For 7 crystals that contain tin, the effective hole mass, minimum direct gap and volume per atom given below were calculated with PBEsol using VASP 6.6.1.

\begin{tabular}{lrrrr}
\hline
crystal & structure & hole mass (mₑ) & minimum direct gap (eV) & volume per atom (Å³) \\
\hline
MgZnSn2O4 & Pm & 0.6 & 1.61 & 14.449 \\
ZrSn2N4 & R3m & 1.2 & 0.98 & 13.352 \\
Hf2SiSnO8 & Cmm2 & 1.9 & 2.87 & 11.104 \\
Hf2SnPb3O9 & P4mm & 0.7 & 2.59 & 13.922 \\
ZrSnS4 & Imma & 0.6 & 0.34 & 23.098 \\
SiGeSnSe6 & P2 & 0.3 & 0.32 & 35.319 \\
GeSnN2 & Ima2 & 0.6 & 1.44 & 13.767 \\
\hline
\end{tabular}

Crystals with a larger volume per atom mostly have a smaller effective hole mass. Hf2SnPb3O9 and GeSnN2 go against this tendency: Hf2SnPb3O9 has the larger volume per atom (13.922 Å³ against 13.767 Å³), yet its effective hole mass, 0.7 mₑ, is larger than that of GeSnN2, 0.6 mₑ. The largest volume per atom belongs to SiGeSnSe6, at 35.319 Å³. The smallest belongs to Hf2SiSnO8, at 11.104 Å³. Of the crystals listed, 3 contain oxygen. Their mean volume per atom is 13.158 Å³, compared with 21.384 Å³ for the others.